**Values of outward shift of the neighbours, maximum shift of a host atom, maximum gap near the Fermi level and defect formation energy across sulfur vacancies in crystals that contain sulfur**

What follows are 9 sulfur vacancies in crystals that contain sulfur with their outward shift of the neighbours, maximum shift of a host atom, maximum gap near the Fermi level and defect formation energy. Every value comes from our own PBE+D3(BJ) calculations in the unnamed plane-wave code.

| crystal | crystal structure | defect | mean outward shift of neighbours (Å) | max. shift of a host atom (Å) | max. gap near the Fermi level (eV) | defect formation energy (eV) |
|---|---|---|---|---|---|---|
| W2SeS3 | P3m1 | S vacancy (site 3 of 3), cell of 23 atoms | -0.04 | 0.046 | 0.290 | 3.624 |
| W3MoS8 | P-6m2 | S vacancy (site 1 of 4), cell of 47 atoms | -0.05 | 0.051 | 0.383 | 3.476 |
| Ga3InSe2S2 | P3m1 | S vacancy (next to 3 Ga), cell of 31 atoms | -0.13 | 0.128 | 0.485 | 3.374 |
| WMo3S8 | Pmm2 | S vacancy (site 4 of 4), cell of 23 atoms | -0.03 | 0.039 | 0.212 | 3.342 |
| GaS | R-3m | S vacancy, +2.4% biaxial strain in the (0001) plane, cell of 51 atoms | -0.22 | 0.248 | 0.749 | 3.308 |
| WMoS4 | Pm | S vacancy (site 2 of 4), cell of 35 atoms | -0.02 | 0.094 | 0.474 | 3.272 |
| Ga3InS4 | P3m1 | S vacancy (site 3 of 4), cell of 31 atoms | -0.16 | 0.164 | 0.511 | 3.245 |
| HfS2 | CdI2 type | S vacancy, cell of 26 atoms | 0.31 | 0.312 | 1.173 | 1.444 |
| SnS2 | CdI2 type | S vacancy, +1.6% biaxial strain in the (0001) plane, cell of 26 atoms | 0.07 | 0.720 | 0.466 | 1.196 |

The highest defect formation energy belongs to the S vacancy in W2SeS3, with 3.624 eV, and the lowest defect formation energy to the S vacancy in SnS2, with 1.196 eV. The maximum shift of a host atom and the defect formation energy mostly move in opposite directions here, with a few crystals out of step. Take the S vacancy in W3MoS8 (maximum shift of a host atom 0.051 Å, defect formation energy 3.476 eV) and the S vacancy in WMo3S8 (maximum shift of a host atom 0.039 Å, defect formation energy 3.342 eV). The first has the larger maximum shift of a host atom, but its defect formation energy is higher, which goes against the trend. Averaged over the 4 crystals that contain tungsten, the defect formation energy is 3.429 eV, compared with 2.513 eV for the remaining ones.

The defects are neutral, and their energies are for atoms exchanged with the pure elements.